# Maximum atomic spin moment, density of states near the Fermi level and Fermi velocity of elemental crystals

Calculations with WC in Elk were carried out for 6 elemental crystals. The table lists the resulting maximum atomic spin moment, density of states near the Fermi level and Fermi velocity. The structures were not relaxed in these runs. They had been relaxed earlier with PBE.

```
crystal  structure  max. spin moment of an atom (μB)  DOS within 0.2 eV of the Fermi level (states/eV per atom)  mean Fermi velocity (×10⁵ m/s)
Mn             bcc                               0.8                                                      2.089                           2.601
Ni             fcc                               0.7                                                      1.692                           2.806
Ir             bcc                               0.5                                                      1.809                           3.776
Co             fcc                               1.7                                                      1.191                           3.699
Ni             bcc                               0.6                                                      1.699                           2.623
Fe             bcc                               2.2                                                      0.978                           3.993
```

A higher density of states near the Fermi level mostly went together with a smaller maximum atomic spin moment. Mn and Ni (bcc) went against this trend. Mn had the higher density of states near the Fermi level of the two (2.089 states/eV per atom against 1.699 states/eV per atom), yet its maximum atomic spin moment was larger: 0.8 μB against 0.6 μB. Fe came out with the largest maximum atomic spin moment, 2.2 μB. At the other end, Ir gave 0.5 μB.